Computed distance to the site's neighbours and change in volume per atom of point defects in crystals that contain boron

For each of 12 point defects in crystals that contain boron, the distance to the site's neighbours and change in volume per atom were calculated with SevenNet-0 in SevenNet and entered in the table below.

```
crystal   crystal structure                                                             defect  mean distance to neighbours (Å)  change in volume (%)
B7PN6                 I-4m2                                                           14.3% Ge                            2.090                11.389
AlB2                 P6/mmm                                         Cd-doped, cell of 24 atoms                            2.572                 6.176
Co3NiB2                Cmmm                                                           16.7% Pt                            2.543                 5.505
AlB2N3                 Imm2                                          S-doped, cell of 30 atoms                            1.937                 3.808
Ni2B                 I4/mcm                                         Pt-doped, cell of 24 atoms                            2.557                 2.809
B13C2                  R-3m                                         Ga-doped, cell of 60 atoms                            2.058                 2.242
Ca3BN3               P4/mmm                                          O-doped, cell of 28 atoms                            1.317                 1.116
Cr2AlB2                Cmmm  Cd-doped, +1% biaxial strain in the (100) plane, cell of 25 atoms                            2.347                 1.086
FeCoB                  Fmmm                                                              25% C                            2.142                 0.894
Rh6Sn5B2              P-62m                                          C-doped, cell of 26 atoms                            2.136                 0.270
MgTiB4               P6/mmm                                                            6.25% C                            1.708                -0.981
W2B                  I4/mcm                                                           6.25% Mn                            2.726                -1.388
```

No clear relation between the distance to the site's neighbours and the change in volume per atom appears in this table. The 3 crystals that contain nitrogen have a mean distance to the site's neighbours of 1.781 Å, the remainder one of 2.310 Å.